**Computed band gaps across crystals that contain oxygen**

Calculated with PBEsol in CP2K 2026.2, the band gaps of 9 crystals that contain oxygen are collected in the table below. All calculations use structures previously relaxed with r2SCAN. Unlike the other columns, the mean atomic mass follows directly from the formula.

| crystal | structure | mean atomic mass (u) | band gap (eV) |
|---|---|---|---|
| LuTaO4 | P-4m2 | 69.99 | 2.05 |
| ZrHf3O8 | P2/m | 62.89 | 3.67 |
| Hf3TiO8 | P-4m2 | 59.28 | 2.33 |
| W3MoO12 | Pmm2 | 52.47 | 0.24 |
| TiTaNb2O8 | Pm | 45.22 | 0.00 |
| CaZrO3 | cubic perovskite | 35.86 | 3.24 |
| KPTeH2O3 | Cm | 30.96 | 2.93 |
| LaSc3Al4O12 | Im-3m | 28.68 | 1.68 |
| Al2Ga2SiO8 | C2/m | 26.88 | 3.51 |

The largest band gap in the table belongs to ZrHf3O8, at 3.67 eV, and the smallest to TiTaNb2O8, at 0.00 eV. Sorting by the band gap leaves the mean atomic mass without a clear pattern. Band gaps from PBEsol typically fall short of measured values.